# Effective electron mass and band gap of crystals that contain iodine

Here are 12 crystals that contain iodine. The columns show effective electron mass and band gap. These are calculated values. The method is r2SCAN, and the program is VASP. The atomic mass column needs no calculation. The formula fixes it. Keep one limit in mind. The calculations do not show which crystals can be made. Some exist only in theory.

| crystal | structure | electron mass (mₑ) | mean atomic mass (u) | band gap (eV) |
|---|---|---|---|---|
| Li8I7Cl | Fm-3m | 0.4 | 61.2 | 4.4 |
| KI | CsCl type | 0.3 | 83.0 | 4.0 |
| AlI3O9 | P6_3 | 0.8 | 42.4 | 4.0 |
| K2TeI6 | Fm-3m | 0.3 | 107.5 | 1.5 |
| K2SnI6 | Fm-3m | 0.2 | 106.5 | 0.3 |
| Cs2PtI3F3 | Fmm2 | 0.3 | 99.8 | 0.7 |
| LiTl2SbI6 | Fm-3m | 0.4 | 129.9 | 2.0 |
| Bi4Se4I3Br | Pm | 0.4 | 134.4 | 1.8 |
| Ag5I4F | I4/mmm | 0.2 | 106.6 | 0.7 |
| KICl2 | R-3m | 1.1 | 59.2 | 2.4 |
| LiBiI4 | Imma | 0.4 | 120.6 | 2.0 |
| CsRbSnI5Br | Imm2 | 0.3 | 116.8 | 0.5 |

The top value of the band gap belongs to Li8I7Cl: 4.4 eV. The bottom value belongs to K2SnI6: 0.3 eV. Compare the effective electron mass with the band gap. Crystals with a larger effective electron mass mostly have a larger band gap too. This is a tendency, not a rule. An exception is Bi4Se4I3Br compared with KI. Its effective electron mass is larger: 0.4 mₑ versus 0.3 mₑ. Its band gap is smaller: 1.8 eV versus 4.0 eV. The same kind of exception appears with KICl2 and Li8I7Cl. KICl2 has the larger effective electron mass of the two. It has 1.1 mₑ, and Li8I7Cl has 0.4 mₑ. The band gap of KICl2 is nonetheless smaller. KICl2 has 2.4 eV, and Li8I7Cl has 4.4 eV.